Crystals that contain gallium: elastic constant C33 and maximum zone-centre phonon frequency without LO shift

The following table collects calculated values of the elastic constant C33 and maximum zone-centre phonon frequency without LO shift for 12 crystals that contain gallium. Each value was obtained with PET-OMAD-S, as implemented in UPET 0.3.1.

```
crystal     structure  C33 (GPa)  max. phonon at Γ, no LO shift (cm⁻¹)
GaHgSe2          R-3m      98.62                                 176.5
Al2GaSb2P        P3m1     113.76                                 404.8
Al2GaInP4       P-42m     109.08                                 416.8
Ga3B2Sb2P3        R3m     184.17                                 687.9
GaIn2Te2Se       P3m1      64.18                                 126.2
MgGa3Pt          I4mm     200.84                                 258.2
GaAuO2       P6_3/mmc     436.64                                 682.6
GaInS2         P4/mmm     102.09                                 239.1
AlGa3Sb4        P-4m2      72.22                                 326.2
Sc3GaIn3N7        R3m     369.42                                 635.6
AlGa4Sb5        I-4m2      71.85                                 326.8
ScGaN2         P4/mmm     363.77                                 564.3
```

The elastic constant C33 ranges from 64.18 GPa for GaIn2Te2Se to 436.64 GPa for GaAuO2. Where the elastic constant C33 is higher, the maximum zone-centre phonon frequency without LO shift is mostly higher too.

The tendency does not hold for MgGa3Pt and Al2GaInP4. Of the two, MgGa3Pt has the higher elastic constant C33, at 200.84 GPa compared with 109.08 GPa. Its maximum zone-centre phonon frequency without LO shift, however, is lower: 258.2 cm⁻¹ compared with 416.8 cm⁻¹. The tendency is broken once more by GaInS2 in comparison with AlGa4Sb5. Of the two, GaInS2 shows the higher elastic constant C33, 102.09 GPa as opposed to 71.85 GPa. Its maximum zone-centre phonon frequency without LO shift of 239.1 cm⁻¹ is lower than that of AlGa4Sb5, which is 326.8 cm⁻¹. Among the 4 entries that contain aluminium, the mean elastic constant C33 is 91.73 GPa. Among the other entries, it is 227.47 GPa.